For 13 crystals that contain gallium, we calculated the effective electron mass and band gap with PBEsol, using Quantum ESPRESSO 7.5, and collect the results here.

| crystal | structure | electron mass (mₑ) | band gap (eV) |
|---|---|---|---|
| GaH3NF3 | Aem2 | 0.542 | 5.40 |
| GaPO4 | I-4 | 0.561 | 4.83 |
| LiGaO2 | Pna2_1 | 0.401 | 3.27 |
| Y2Al3Ga3N8 | Pm | 0.252 | 2.27 |
| ScGa5N6 | R3 | 0.210 | 2.21 |
| Zn2Ga3InO8 | R-3m | 0.220 | 2.00 |
| Al2Ga5InN8 | I-4m2 | 0.183 | 1.71 |
| Sr2GaSbO6 | Fm-3m | 0.195 | 1.07 |
| GaIn3Cd2O8 | R-3m | 0.163 | 0.99 |
| AlGa2AsN2 | C222_1 | 0.111 | 0.89 |
| Ba2Ga2HgO6 | R-3m | 0.211 | 0.62 |
| Y2ScGaN4 | P-42m | 0.290 | 0.53 |
| Ga3In3As2P4 | Cm | 0.043 | 0.32 |

As the effective electron mass rises, the band gap mostly rises too, though not in every case. Y2ScGaN4 runs against this trend: its effective electron mass is larger than that of Al2Ga5InN8 (0.290 mₑ against 0.183 mₑ), yet its band gap, at 0.53 eV, is smaller than the 1.71 eV of Al2Ga5InN8.